Using SevenNet 0.13.0 with SevenNet-l3i5, I calculated the density and mean nearest-neighbour distance of 14 crystals of space group P3m1 that contain arsenic, and these are the values. Only the mean atomic mass is not a calculated quantity here, since it follows from the formula.

```
crystal,mean atomic mass (u),density (g/cm³),mean nearest-neighbour distance (Å)
In3SbAsP,95.4,5.13,2.6671
GaIn2SbAs2,95.2,5.27,2.6332
Ga5InSbAs5,80.0,5.16,2.5284
Ga6SbAs5,76.2,5.12,2.5070
GaAlAs2,61.6,4.32,2.4823
Al4SbAs2P,51.3,3.49,2.4750
In3As2N,84.7,5.77,2.4239
In3AsPN,77.4,5.44,2.4068
In4AsN3,72.0,6.38,2.2475
Ga3AsPN,54.8,4.90,2.2013
Al3AsPN,33.5,3.10,2.1614
Al2InAsN2,45.3,4.68,2.0670
B3As2N,32.7,4.89,1.8093
B3AsPN,25.4,3.99,1.7785
```

- As a tendency, I see a higher density in the crystals whose mean atomic mass is higher.
- Compared with In4AsN3, In3SbAsP has a higher mean atomic mass (95.4 u against 72.0 u) and still a density that is lower (5.13 g/cm³ against 6.38 g/cm³).
- In3SbAsP is less dense than In4AsN3 even though its atoms are heavier. The reason is that they take up more room, with a volume per atom of 30.865 Å³ against 18.743 Å³.
- For the 4 crystals that contain aluminium, the density averages 3.90 g/cm³, while the others average 5.21 g/cm³.
- At the top of the range in density is In4AsN3 with 6.38 g/cm³, at the bottom Al3AsPN with 3.10 g/cm³.